Calculated degree of spin polarisation near the Fermi level, density of states near the Fermi level and net spin moment per atom of crystals that contain tellurium

Calculations with LDA in VASP 6.6.1 gave the degree of spin polarisation near the Fermi level, density of states near the Fermi level and net spin moment per atom of 7 crystals that contain tellurium. The table shows the results. The geometries come from an earlier relaxation with rVV10. The column for mean atomic mass does not come from the calculations. It is taken from the formula.

```
crystal    structure  mean atomic mass (u)  degree of spin polarisation (%)  DOS within 0.2 eV of the Fermi level (states/eV per atom)  net moment per atom (μB)
Cr2Pb2Te5      P-3m1                128.49                               63                                                       0.33                      0.70
Mn2Pb2Te5      P-3m1                129.14                               59                                                       0.40                      0.90
TiCdSnTe4        R3m                112.77                               44                                                       0.56                      0.05
TiHgSnTe4        R3m                125.37                               37                                                       0.60                      0.05
TiVP2Te6          C2                 92.64                               29                                                       0.62                      0.18
V2Pb2Te5       P-3m1                128.25                               92                                                       0.87                      0.46
V2Ge2Te5       P-3m1                 98.35                               96                                                       0.89                      0.45
```

The mean atomic mass of Mn2Pb2Te5 (129.14 u) is close to that of V2Pb2Te5 (128.25 u). The net spin moment per atom is not. It is 0.90 μB for Mn2Pb2Te5 and 0.46 μB for V2Pb2Te5. In most cases, a higher mean atomic mass comes with a larger net spin moment per atom. An exception is TiHgSnTe4. Its mean atomic mass of 125.37 u is higher than the 98.35 u of V2Ge2Te5. Its net spin moment per atom of 0.05 μB is smaller than the 0.45 μB of V2Ge2Te5. Crystals that contain titanium number 3. On average their net spin moment per atom is 0.09 μB, against 0.63 μB for the others.